Calculated elastic constant C12, formation energy and elastic constant C11 for crystals of space group P4/mmm

Below are the elastic constant C12, formation energy and elastic constant C11 of 18 crystals of space group P4/mmm. All values were calculated with PET-OMat-S using UPET.

\begin{tabular}{lrrr}
\hline
crystal & C12 (GPa) & formation energy (eV/atom) & C11 (GPa) \\
\hline
Sc6AlGaC2 & 40 & -0.6535 & 213.15 \\
ZrRuSi2 & 180 & -0.3868 & 196.49 \\
ZrTaC2 & 180 & -0.7996 & 498.04 \\
NbAlCu2 & 124 & -0.1353 & 194.52 \\
NiAuSi4 & 88 & -0.0079 & 142.37 \\
Fe6PtGe & 120 & -0.0832 & 185.20 \\
Li3Mn & -7 & 0.2663 & 57.79 \\
K2LiFeH6 & 9 & -0.0268 & 68.73 \\
NbIn2Ni9 & 138 & -0.1573 & 243.20 \\
Nb5WSi4 & 169 & -0.2188 & 227.49 \\
TaNb3 & 148 & 0.0006 & 222.57 \\
SrHfBi2Sb4 & 51 & -0.1833 & 70.91 \\
MgCuPCl & 80 & -0.4333 & 55.56 \\
Mg6Zn2PN & 24 & -0.1156 & 101.00 \\
Ti2MnFe & 105 & -0.3681 & 315.76 \\
Ti2Fe4SnC & 146 & 0.2111 & 288.72 \\
Mn6AlAuC2 & 73 & -0.1598 & 266.53 \\
Li2InSb & 36 & -0.3308 & 58.74 \\
\hline
\end{tabular}

In most cases, the crystals whose elastic constant C12 is higher also have a higher elastic constant C11. Not every pair follows this. For ZrRuSi2, the elastic constant C12 is higher than for Ti2MnFe (180 GPa against 105 GPa), but the elastic constant C11 is lower (196.49 GPa against 315.76 GPa).